This table holds calculated formation energy and volume per atom for 9 crystals that contain phosphorus. The calculations used PET-MAD-S 1.6 and were run in UPET 0.3.1. I note that some of these crystals exist only on paper, and the calculations do not tell whether they can be made.

\begin{tabular}{lrrr}
\hline
crystal & structure & formation energy (eV/atom) & volume per atom (Å³) \\
\hline
In5Sb2As2P & R3m & -0.29 & 30.3 \\
Ga3In3Sb5P & Pm & -0.24 & 30.3 \\
SnP & P-3m1 & -0.01 & 25.5 \\
AlIn5P6 & P3m1 & -0.41 & 24.8 \\
Ga4In4As3P5 & P1 & -0.41 & 23.8 \\
Al2GaInAsP3 & Amm2 & -0.56 & 22.2 \\
KTi2PC & P4mm & -0.57 & 22.0 \\
Al2Ga3As3P2 & Imm2 & -0.54 & 21.8 \\
Zr4Al2SbP & Pm & -0.81 & 19.6 \\
\hline
\end{tabular}

For the crystals that contain aluminium, 4 in all, the mean volume per atom comes to 22.1 Å³, against 26.4 Å³ for the remaining ones. The formation energy and the volume per atom tend to move together in this set: crystals with a higher formation energy usually have a larger volume per atom. An exception to this is SnP. Its formation energy (-0.01 eV/atom) is higher than that of In5Sb2As2P (-0.29 eV/atom), yet its volume per atom (25.5 Å³) is smaller than the 30.3 Å³ of In5Sb2As2P.